### Calculated phonon-limited resistivity at 300 K and maximum zone-centre phonon frequency without LO shift for crystals that contain yttrium

Here we look at 8 crystals that contain yttrium. The table shows their phonon-limited resistivity at 300 K and maximum zone-centre phonon frequency without LO shift. We calculated these values with PBEsol, using the unnamed code. The mean atomic mass was not computed by the program. It is simply worked out from the formula.

| crystal | structure | resistivity from phonons at 300 K (μΩ cm) | max. phonon at Γ, no LO shift (cm⁻¹) | mean atomic mass (u) |
|---|---|---|---|---|
| YS | rock salt | 19.6 | 299 | 60 |
| Y3MgO | Pm-3m | 29.2 | 370 | 61 |
| Y3ScO | Pm-3m | 55.0 | 328 | 66 |
| Y3Mg2In | P-3m1 | 56.5 | 231 | 72 |
| Y3InO | Pm-3m | 23.1 | 406 | 80 |
| Y3Zn2Pd | P4/mmm | 42.3 | 175 | 84 |
| YTe | WC type | 55.9 | 184 | 108 |
| YPt6B2 | P6/mmm | 8.3 | 651 | 142 |

Let us start with the phonon-limited resistivity at 300 K. Y3Mg2In has the highest phonon-limited resistivity at 300 K in the table, at 56.5 μΩ cm. YPt6B2 has the lowest, at 8.3 μΩ cm. Now compare the phonon-limited resistivity at 300 K with the maximum zone-centre phonon frequency without LO shift. Crystals with a higher phonon-limited resistivity at 300 K mostly have a lower maximum zone-centre phonon frequency without LO shift. This is a tendency, not a strict rule. Be careful with this trend. For Y3MgO, the phonon-limited resistivity at 300 K is 29.2 μΩ cm and the maximum zone-centre phonon frequency without LO shift is 370 cm⁻¹. For YS, the phonon-limited resistivity at 300 K is 19.6 μΩ cm and the maximum zone-centre phonon frequency without LO shift is 299 cm⁻¹. Here the higher phonon-limited resistivity at 300 K comes with a maximum zone-centre phonon frequency without LO shift that is higher.